### Calculated bulk modulus, longitudinal speed of sound and shear modulus of crystals of space group Ama2

We report the bulk modulus, longitudinal speed of sound and shear modulus of 12 crystals of space group Ama2, calculated at the PET-OMat-S level with UPET 0.3.1. Values of the mean atomic mass are derived from the formula rather than from the calculations.

```
crystal        bulk modulus (GPa)  longitudinal speed of sound (km/s)  mean atomic mass (u)  shear modulus (GPa)
GaCuSiSe4                   35.08                                3.65                 68.18                   20
CdAg2SnTe2Se2               35.52                                2.88                107.50                    8
In2CuAgSe4                  46.73                                3.51                 89.62                   15
TaW2Mo                     245.53                                4.91                161.15                  103
Nb2MnGe                    173.67                                5.70                 78.34                   74
LaZnCo2Ni2                 116.75                                4.68                 73.26                   46
NbV2Ga                     152.05                                5.18                 66.13                   33
MgZnCd2Te4                  35.76                                3.31                103.11                   14
ScAl2InN4                  152.49                                7.61                 33.72                   75
CdCu2SiS4                   51.92                                4.22                 49.48                   15
Ag2HgGeTe3Se                38.16                                2.99                118.84                   13
CuAgHgGeSe4                 47.46                                3.25                 95.06                   13
```

- The highest longitudinal speed of sound in the table belongs to ScAl2InN4 (7.61 km/s), and the lowest to CdAg2SnTe2Se2 (2.88 km/s).
- In broad terms, the longitudinal speed of sound tends to be higher where the shear modulus is higher.
- TaW2Mo and Nb2MnGe run counter to this tendency. The shear modulus of TaW2Mo (103 GPa) exceeds that of Nb2MnGe (74 GPa), whereas the longitudinal speed of sound of TaW2Mo (4.91 km/s) is lower than that of Nb2MnGe (5.70 km/s).
- Comparing Nb2MnGe with ScAl2InN4, the shear modulus is almost unchanged (74 GPa and 75 GPa), yet the longitudinal speed of sound separates them clearly, with 5.70 km/s and 7.61 km/s.
- The mean longitudinal speed of sound is 3.26 km/s for the 5 crystals that contain selenium and 5.09 km/s for all others.